### On the maximum atomic spin moment, substitution energy and density of states near the Fermi level of cobalt-doped crystals

Below are maximum atomic spin moment, substitution energy and density of states near the Fermi level of 11 cobalt-doped crystals, all computed with r2SCAN using VASP.

| crystal | crystal structure | defect | max. spin moment of an atom (μB) | substitution energy (eV) | DOS within 0.4 eV of the Fermi level (states/eV per atom) |
|---|---|---|---|---|---|
| NaTiO2 | R3m | Co-doped, cell of 28 atoms | 2.06 | 2.1 | 0.2 |
| MnRu2Sb | Heusler | Co-doped, cell of 32 atoms | 3.77 | 1.1 | 0.6 |
| LiPd2Ge | Heusler | Co-doped, cell of 32 atoms | 1.69 | 0.8 | 0.4 |
| Fe3O4 | Fd-3m | Co-doped, cell of 28 atoms | 3.87 | 0.6 | 0.4 |
| Ti2PdPt9 | P4/mmm | Co-doped, cell of 24 atoms | 1.99 | 0.4 | 0.7 |
| NbCuPd6 | P4/mmm | Co-doped, cell of 32 atoms | 2.39 | 0.4 | 0.7 |
| Rh | fcc | Co-doped, cell of 27 atoms | 2.16 | 0.2 | 1.3 |
| Fe5SiB2 | I4/mcm | Co-doped, cell of 32 atoms | 2.58 | 0.1 | 0.6 |
| NiCu | P4/mmm | Co-doped, cell of 32 atoms | 2.10 | 0.1 | 1.1 |
| FeNi | P4/mmm | Co-doped, cell of 32 atoms | 2.95 | 0.0 | 0.6 |
| PtIr7 | Cmmm | Co-doped, cell of 32 atoms | 2.02 | -0.4 | 1.0 |

Sorting by the maximum atomic spin moment gives no clear trend in the density of states near the Fermi level. Co-doped Fe3O4 shows the largest maximum atomic spin moment here (3.87 μB), while Co-doped LiPd2Ge shows the smallest (1.69 μB). Defect energies are for neutral defects, with atoms exchanged with the pure elements.